I computed degree of spin polarisation near the Fermi level, net spin moment per atom and volume per atom for 14 crystals of four elements with PBE, using the unnamed code. The results are in the table. The mean atomic mass follows from the formula alone.

| crystal | degree of spin polarisation (%) | mean atomic mass (u) | net moment per atom (μB) | volume per atom (Å³) |
|---|---|---|---|---|
| CoPdPtRu (Pmmm) | 14.84 | 115.38 | 0.83 | 14.11 |
| FeAgSnSb (Pmn2_1) | 38.87 | 101.05 | 0.51 | 20.32 |
| NiCuAgPd (Cm) | 52.83 | 84.13 | 0.11 | 14.15 |
| LuMnCoSi2 (I-4m2) | 57.50 | 69.00 | 0.38 | 14.75 |
| ZnNiIN (R3m) | 40.67 | 66.25 | 0.43 | 17.78 |
| Fe3CoNiPd (Amm2) | 65.77 | 65.26 | 1.77 | 12.21 |
| AlFe6BiN2 (Fm-3m) | 52.49 | 59.90 | 1.16 | 11.83 |
| Sc2Fe3Ru3C2 (P-4m2) | 48.60 | 58.47 | 0.23 | 12.48 |
| Sr2MgReS6 (I4/m) | 47.02 | 57.81 | 0.08 | 21.91 |
| La2TiMnS6 (Fm-3m) | 6.51 | 57.30 | 0.33 | 20.51 |
| Cr2CoAuO4 (C2/m) | 99.01 | 52.99 | 1.00 | 11.65 |
| Ba2CoMoO6 (Fm-3m) | 99.96 | 52.55 | 0.30 | 13.34 |
| La2ScFeO6 (P-6m2) | 13.03 | 47.46 | 0.43 | 14.83 |
| Ca2AgOsO6 (Fm-3m) | 64.45 | 47.42 | 0.13 | 13.92 |

Crystals with a higher degree of spin polarisation near the Fermi level mostly have a smaller volume per atom. Compare Sr2MgReS6 and La2ScFeO6. The degree of spin polarisation near the Fermi level of Sr2MgReS6 is higher (47.02 % against 13.03 %), but its volume per atom, 21.91 Å³, is larger than that of La2ScFeO6, 14.83 Å³. The 5 crystals that contain cobalt have a mean degree of spin polarisation near the Fermi level of 67.42 %. The others average 40.50 %.